**Table of electron affinity, band gap and ionisation energy for sheets that contain lead**

Below are the electron affinity, band gap and ionisation energy of 6 sheets that contain lead. All values were calculated with PBE0@PBE, using GPAW. The geometries come from an earlier relaxation with PBEsol.

| crystal | electron affinity (eV) | band gap (eV) | ionisation energy (eV) |
|---|---|---|---|
| PbP | 4.158 | 1.587 | 5.745 |
| Pb3SO6 | 2.633 | 4.441 | 7.074 |
| Pb4TeSe3 | 2.917 | 1.995 | 4.912 |
| PbSe | 2.631 | 2.379 | 5.010 |
| PbS | 2.302 | 2.734 | 5.036 |
| Pb2TeSe | 3.061 | 1.894 | 4.956 |

The band gap ranges from 1.587 eV for PbP to 4.441 eV for Pb3SO6. Crystals with a larger band gap mostly have a smaller electron affinity. Pb3SO6 and PbSe run against this tendency. Pb3SO6 has the larger band gap, 4.441 eV against 2.379 eV, but its electron affinity, 2.633 eV, is larger than the 2.631 eV of PbSe.